# A comparison of minimum optical phonon frequency and formation energy across crystals of space group Pmm2 that contain phosphorus

This section turns to 11 crystals of space group Pmm2 that contain phosphorus, whose minimum optical phonon frequency and formation energy were computed with PET-OMAD-S as implemented in UPET and are listed in the table that follows.

| crystal | min. optical phonon at Γ (cm⁻¹) | formation energy (eV/atom) |
|---|---|---|
| Al2Ga2PN3 | 111 | -0.75 |
| Ta2ReMoP4 | 92 | -0.73 |
| AlGaSbP | 75 | -0.24 |
| Al8SbAs6P | 73 | -0.39 |
| Ga8SbAs6P | 64 | -0.29 |
| AlGa3SbP3 | 60 | -0.31 |
| AlTlAsP | 59 | -0.12 |
| AlIn3As2P2 | 51 | -0.26 |
| In3BAs2P2 | 48 | -0.01 |
| In8SbAs6P | 44 | -0.17 |
| MgZnP2C2 | -83 | 0.23 |

Within this set, MgZnP2C2 has the highest formation energy, at 0.23 eV/atom, whereas Al2Ga2PN3 has the lowest formation energy, at -0.75 eV/atom. The minimum optical phonon frequency and the formation energy tend to run in opposite directions here: a higher minimum optical phonon frequency usually goes together with a lower formation energy. An exception can be seen in AlGaSbP compared with AlGa3SbP3, since AlGaSbP has a higher minimum optical phonon frequency (75 cm⁻¹ as opposed to 60 cm⁻¹) but a higher formation energy (-0.24 eV/atom as opposed to -0.31 eV/atom). Each step down the group in the series Al8SbAs6P -0.39 eV/atom, Ga8SbAs6P -0.29 eV/atom, In8SbAs6P -0.17 eV/atom brings an increase in the formation energy. The phonon frequencies listed in the table follow the usual convention, by which an imaginary frequency is given as a negative number, and the presence of such a mode means that the structure is unstable in this form. Whether all of these crystals can be prepared is not something these calculations reveal, and several of them exist so far only on paper.